Crystals of space group P2/m: calculated density, net spin moment per atom and mean nearest-neighbour distance

For 18 crystals of space group P2/m, the density, net spin moment per atom and mean nearest-neighbour distance were calculated with PBE using VASP 6.6.1, and the results are given below.

| crystal | density (g/cm³) | net moment per atom (μB) | mean nearest-neighbour distance (Å) |
|---|---|---|---|
| CoCu3Au2 | 12.8 | 0.265 | 2.61 |
| Sc4FeCo3Rh4 | 7.5 | 0.447 | 2.59 |
| MnFe2CoPd2 | 9.0 | 1.978 | 2.52 |
| Ta3VO8 | 8.5 | 0.220 | 1.99 |
| Co3PtTe4 | 9.7 | 0.138 | 2.63 |
| Ti2FeMo | 7.1 | 0.085 | 2.56 |
| NaFe2S4 | 3.4 | 0.428 | 2.37 |
| AlCo | 5.9 | 0.182 | 2.46 |
| MnCoSb4 | 7.8 | 0.345 | 2.57 |
| EuZnAlP2 | 5.1 | 1.400 | 2.54 |
| ZrCrAgTe4 | 6.3 | 0.424 | 2.83 |
| CoRu | 10.8 | 0.414 | 2.54 |
| FeNi2Cu | 8.6 | 0.973 | 2.49 |
| CrFeAs4 | 6.9 | 0.000 | 2.40 |
| Ti3VO8 | 4.2 | 0.083 | 1.95 |
| Cr2CuS4 | 4.2 | 0.725 | 2.39 |
| CoNi2Pt | 12.5 | 0.866 | 2.58 |
| NbV3O8 | 4.9 | 0.333 | 1.92 |

The largest net spin moment per atom in the table belongs to MnFe2CoPd2 (1.978 μB), the smallest to CrFeAs4 (0.000 μB). No clear tendency links the net spin moment per atom of these crystals to their mean nearest-neighbour distance.